Using VASP with PBE+U, I obtained band gap on the k-point mesh and net spin moment per atom for 11 crystals of space group P-3. These are listed in the table. Zero stands for any gap under 0.1 eV.

| crystal | gap on the k-point mesh (eV) | net moment per atom (μB) |
|---|---|---|
| SrMn2P2O8 | 3.9 | 0.000 |
| NaV6Au2O12 | 0.0 | 0.429 |
| Na14Co2O9 | 1.0 | 0.240 |
| NaLi3Mn2F12 | 3.1 | 0.333 |
| NaV6Cu2O12 | 0.0 | 0.429 |
| SrCr2Ge2O8 | 2.1 | 0.000 |
| KLi2Mn6O12 | 0.0 | 1.000 |
| K14Mn2O9 | 1.0 | 0.400 |
| Li2Cr6AgO12 | 0.0 | 0.714 |
| Mn6Cu2AgO12 | 0.0 | 1.000 |
| Eu2Au12As6P | 0.0 | 0.669 |

As a rule, the net spin moment per atom is smaller where the band gap on the k-point mesh is larger, though not in every case. An exception is NaLi3Mn2F12: its band gap on the k-point mesh (3.1 eV) is larger than that of Na14Co2O9 (1.0 eV), yet its net spin moment per atom (0.333 μB) is larger than that of Na14Co2O9 (0.240 μB).